Distance to the site's neighbours, change in volume per atom and density of states near the Fermi level of point defects in crystals that contain vanadium from calculation

Covered here: 9 point defects in crystals that contain vanadium, each with its distance to the site's neighbours, change in volume per atom and density of states near the Fermi level as calculated by PBE in Quantum ESPRESSO.

| crystal | crystal structure | defect | mean distance to neighbours (Å) | change in volume (%) | DOS within 0.4 eV of the Fermi level (states/eV per atom) |
|---|---|---|---|---|---|
| VMoC | Cm | 25% Nb, +1% biaxial strain in the (11-20) plane | 2.1334 | 1.696 | 0.497 |
| VCo2Sn | Heusler | Mn-doped, cell of 32 atoms | 2.6330 | -0.071 | 0.812 |
| VAl3 | I4/mmm | Ge-doped, cell of 36 atoms | 2.7643 | -0.098 | 0.310 |
| VMn | CsCl type | 12.5% Mo | 2.5405 | 3.277 | 0.559 |
| NbV2WSi8 | Pmmm | Mn-doped, cell of 24 atoms | 2.5653 | -1.231 | 0.338 |
| V2Mn | CdI2 type | Fe-doped, cell of 27 atoms | 2.6891 | -0.157 | 0.841 |
| VB2 | P6/mmm | Ti-doped, cell of 24 atoms | 2.3171 | 1.100 | 0.397 |
| VAl | P4/mmm | 12.5% Ga | 2.7290 | -0.284 | 0.751 |
| ZrVCN | P3m1 | 25% P | 2.3835 | 7.273 | 0.625 |

- At 2.7643 Å, the distance to the site's neighbours of Ge-doped VAl3 is the largest listed. VMoC with 25% Nb sits at the other end with 2.1334 Å.
- In general, a larger change in volume per atom goes with a smaller distance to the site's neighbours in this table.
- For Ge-doped VAl3 (change in volume per atom -0.098 %, distance to the site's neighbours 2.7643 Å) and Mn-doped NbV2WSi8 (change in volume per atom -1.231 %, distance to the site's neighbours 2.5653 Å), the tendency fails: the larger change in volume per atom belongs to Ge-doped VAl3, yet its distance to the site's neighbours is larger.